Bulk modulus, shear modulus, effective electron mass and transverse speed of sound for crystals that contain selenium

Here we collect 8 crystals that contain selenium. For each one the table gives the bulk modulus, shear modulus, effective electron mass and transverse speed of sound, calculated with PBE using VASP.

```
crystal        structure  bulk modulus (GPa)  shear modulus (GPa)  electron mass (mₑ)  transverse speed of sound (km/s)
Zn6Se5S               Cm               58.68                   28                0.10                               2.4
Si2Se3S               C2               20.55                   15                0.57                               2.1
Na2LiGa3Se3S3       P31m               42.57                   18                0.44                               2.1
MgZn2CdSe4         P-42m               50.76                   20                0.11                               2.1
Ba4TeSe3           Pm-3m               33.73                   20                0.41                               2.0
Y2CdSe4           spinel               51.77                   18                0.15                               1.9
Pb2TeSe             R-3m               42.49                   25                0.13                               1.8
Cd3TeSeS              Cm               43.78                   15                0.06                               1.7
```

Crystals with a higher bulk modulus tend to have a smaller effective electron mass, though not in every case. An example that breaks the pattern: Y2CdSe4 (bulk modulus 51.77 GPa, effective electron mass 0.15 mₑ) and Cd3TeSeS (bulk modulus 43.78 GPa, effective electron mass 0.06 mₑ). Although the bulk modulus of Y2CdSe4 is higher, its effective electron mass is larger. The effective electron mass ranges from 0.06 mₑ for Cd3TeSeS up to 0.57 mₑ for Si2Se3S.